# Crystals that contain tin: calculated band gap and density

I calculated the band gap and density of 8 crystals that contain tin with MS-PBEl, using VASP 6.6.1, and collect the results in the table below. I obtained the mean atomic mass from the chemical formula alone, not from the calculations.

| crystal | structure | mean atomic mass (u) | band gap (eV) | density (g/cm³) |
|---|---|---|---|---|
| Au5Sn | R32 | 183.9 | 0.0 | 17.1 |
| V2Sn | I4/mmm | 73.5 | 0.0 | 7.8 |
| SnO2 | fluorite | 50.2 | 0.3 | 7.5 |
| ZrSn3O8 | I-42m | 47.9 | 2.0 | 6.8 |
| BaFe2SnO6 | P4/mmm | 46.4 | 0.0 | 6.5 |
| ZrSnO4 | I4_1/a | 45.7 | 3.4 | 6.5 |
| Ge3SnO8 | Immm | 38.7 | 1.5 | 6.2 |
| CdSnAs2 | I-42d | 95.2 | 0.0 | 5.5 |

The band gap and the mean atomic mass broadly run against each other in this table. A larger band gap usually comes with a lower mean atomic mass. The trend breaks down for SnO2 relative to BaFe2SnO6. Its band gap is larger, at 0.3 eV against 0.0 eV, but its mean atomic mass is higher, at 50.2 u against 46.4 u. I find a mean band gap of 1.4 eV for the 5 crystals that contain oxygen, and of 0.0 eV for the rest.